## Computed substitution energy, distance to the site's neighbours and change in volume per atom of hafnium-doped crystals that contain boron

The table lists the substitution energy, distance to the site's neighbours and change in volume per atom of 8 hafnium-doped crystals that contain boron, which we calculate with PET-OMat-S in UPET.

```
crystal,crystal structure,defect,substitution energy (eV),mean distance to neighbours (Å),change in volume (%)
YRu3B2,P6/mmm,"Hf-doped, cell of 36 atoms",0.1,3.13,-0.5
UReB4,Cmmm,"Hf-doped, cell of 24 atoms",0.1,2.78,-1.3
Zr2BC,R-3m,"Hf-doped, cell of 28 atoms",-0.1,2.39,-0.3
YCo4B,P6/mmm,"Hf-doped, cell of 36 atoms",-0.2,3.04,-1.2
TaB2,P6/mmm,"Hf-doped, cell of 24 atoms",-1.3,2.46,0.8
YMg2B6,Cmmm,"Hf-doped, cell of 36 atoms",-1.2,2.53,-2.0
ThB6,Pm-3m,"Hf-doped, cell of 28 atoms",2.9,3.08,-0.2
Zr2CrB2,P4/mbm,"Hf-doped, cell of 30 atoms",-0.1,2.63,-0.3
```

Of all entries, Hf-doped TaB2 has the largest change in volume per atom, at 0.8 %, and Hf-doped YMg2B6 has the smallest, at −2.0 %. Across the table, the change in volume per atom gives no clear guide to the distance to the site's neighbours. Splitting the table, we find a mean change in volume per atom of −1.2 % for the 3 crystals that contain yttrium and of −0.3 % for all others. Defect energies refer to neutral defects, with atoms exchanged with the pure elements.